The entries in the table are the electron affinity and ionisation energy of 9 sheets that contain sulfur, computed with r2SCAN in the unnamed code. Before these calculations, the structures were relaxed with a different method, PBE+D3(BJ).

| crystal | form | electron affinity (eV) | ionisation energy (eV) |
|---|---|---|---|
| SnS2 | 2 layers | 5.3 | 7.04 |
| TiSnS4 | single layer | 6.4 | 6.66 |
| GeSeS | 2 layers | 5.9 | 5.94 |
| Hf2Se3S | 3 layers | 5.1 | 5.89 |
| MnS2 | parallel, S over Mn | 5.6 | 5.76 |
| NiPS3 | 2 layers | 4.9 | 5.62 |
| WMoS4 | 3 layers | 4.3 | 5.41 |
| Sb2TeSeS | 3 layers | 4.7 | 5.38 |
| MgTiP2S6 | single layer | 4.3 | 4.68 |

The highest ionisation energy in the table belongs to SnS2 (7.04 eV), the lowest to MgTiP2S6 (4.68 eV). The electron affinity and the ionisation energy go roughly hand in hand: a larger electron affinity usually comes with a higher ionisation energy. An exception is found in GeSeS and SnS2, where the crystal with the larger electron affinity, GeSeS (5.9 eV against 5.3 eV), has the lower ionisation energy, 5.94 eV against 7.04 eV.